For 7 single layers that contain bromine, the mean nearest-neighbour distance and energy above the bulk were calculated with SevenNet-0+D3(BJ). The calculations were run in SevenNet 0.13.0, and the results are collected in the table below.

| crystal | mean nearest-neighbour distance (Å) | energy above the bulk (J/m²) |
|---|---|---|
| CuTeBr | 2.4948 | 0.421 |
| Bi2BrClO2 | 2.5946 | 0.369 |
| NbInP2Br2 | 2.5400 | 0.274 |
| BiBr3 | 2.8883 | 0.174 |
| ZrPbBr6 | 2.6985 | 0.172 |
| CdGeBr6 | 2.5558 | 0.154 |
| MgGeBr6 | 2.5294 | 0.147 |

The mean nearest-neighbour distance ranges from 2.4948 Å for CuTeBr to 2.8883 Å for BiBr3. There is no discernible relation between the energy above the bulk and the mean nearest-neighbour distance in these data.